Below are 9 point defects in crystals that contain aluminium with their defect formation energy and maximum gap near the Fermi level. All values were calculated with r2SCAN using the unnamed plane-wave code.

\begin{tabular}{lrrrr}
\hline
crystal & crystal structure & defect & defect formation energy (eV) & max. gap near the Fermi level (eV) \\
\hline
AlGaIn4As6 & Cm & In vacancy (site 2 of 2), cell of 35 atoms & 4.0 & 0.60 \\
Al2GaInN4 & Cm & Ga interstitial, cell of 33 atoms & 7.6 & 1.50 \\
GaAlN2 & R3m & Ga-on-Al antisite, cell of 28 atoms & 1.9 & 3.13 \\
LaYAl2O6 & Imm2 & Y-on-La antisite, cell of 60 atoms & -0.1 & 4.72 \\
AlP & wurtzite & Al interstitial, cell of 37 atoms & 3.8 & 0.77 \\
TaAlO4 & Pbcn & Ta vacancy, cell of 47 atoms & 18.5 & 2.06 \\
AlGaIn2N4 & P2\_1 & Al interstitial, cell of 33 atoms & 4.8 & 0.79 \\
Al2SbAs & P3m1 & As-on-Sb antisite (site 3 of 3), cell of 48 atoms & -0.8 & 0.93 \\
GaAl3As4 & Amm2 & Al-on-Ga antisite, cell of 64 atoms & -0.4 & 1.63 \\
\hline
\end{tabular}

At 18.5 eV, the defect formation energy of the Ta vacancy in TaAlO4 is the highest defect formation energy here. The lowest defect formation energy is that of the As-on-Sb antisite in Al2SbAs, at -0.8 eV. Knowing the maximum gap near the Fermi level of a crystal here doesn't tell you much about its defect formation energy. On average, the defect formation energy is 0.9 eV for the 3 crystals that contain arsenic and 6.1 eV for the rest. The defects are neutral, and their energies are for atoms exchanged with the pure elements.